Debye temperature and Young's modulus of crystals that contain aluminium

The Debye temperature and Young's modulus given here for 20 crystals that contain aluminium were obtained by calculation, with PET-OMat-S+D3(BJ) as the method and UPET 0.3.1 as the code.

```
crystal,structure,elastic Debye temperature (K),Young's modulus (GPa)
MgAlSbTe,R3m,225,48
Sr2AlIn3S8,Pm,265,53
AlGa4In2Sb7,Imm2,230,65
Al2Ga5InSb8,Cm,240,67
Al2InSbP2,Imm2,317,79
AlGaIn3AsP4,Cm,324,90
Al2Ga5InAs8,Cm,315,92
Y4AlGaN6,R3,370,100
AlGa2In2P5,C222,364,100
GaAl3As4,P-43m,363,100
Al2GaAsP2,I-4m2,435,114
Y3Al3InSbN8,Pm,429,130
Al4B3P7,Cm,671,172
NaLiAlCoO4,Cm,763,238
Al2Ga2InN5,Cm,624,247
ScAlIn2N4,R3m,617,289
GaAlN2,P3m1,742,292
AlHO2,Pa-3,1097,356
Sc5AlN6,P2/m,894,375
AlN,NiAs type,1107,455
```

Looking at the Debye temperature column, AlN stands at the top with 1107 K, whereas MgAlSbTe, at 225 K, has the lowest Debye temperature of the table. Across the table, crystals with a higher Young's modulus mostly have a higher Debye temperature as well, although the link is not strict. A counterexample appears with ScAlIn2N4 and Al4B3P7: with 289 GPa against 172 GPa, ScAlIn2N4 has the higher Young's modulus, and still its Debye temperature is lower, at 617 K compared with 671 K. A mean Debye temperature of 288 K is found for the 5 crystals that contain antimony, and one of 597 K for the remaining crystals.